The table lists ionisation energy and electron affinity for 6 films that contain sulfur. All values were calculated with revPBE in GPAW. Before these calculations, all structures were relaxed with PBE.

```
crystal            crystal structure                     film  ionisation energy (eV)  electron affinity (eV)
YAuS2(11-20)                    P3m1                    6.6 Å                     3.9                    3.25
CoSbS(001)                     P2_13                    8.8 Å                     4.4                    4.26
SrPbS2(001)                        –  12 Å, Pb at the surface                     4.6                    3.10
NaBiSeS(11-20)                   R3m                    6.2 Å                     4.6                    3.80
Zn3CdSe2S2(11-20)               P3m1                    4.0 Å                     5.9                    3.13
ZnCdSeS(11-20)                  P3m1                    8.2 Å                     5.9                    3.93
```

The crystals SrPbS2(001) and Zn3CdSe2S2(11-20) have nearly the same electron affinity, 3.10 eV and 3.13 eV. Their ionisation energy differs clearly, with 4.6 eV for SrPbS2(001) and 5.9 eV for Zn3CdSe2S2(11-20). Across this table, knowing the electron affinity of a crystal says little about its ionisation energy. In the table, 3 crystals contain selenium. Their mean ionisation energy is 5.5 eV, against 4.3 eV for the rest.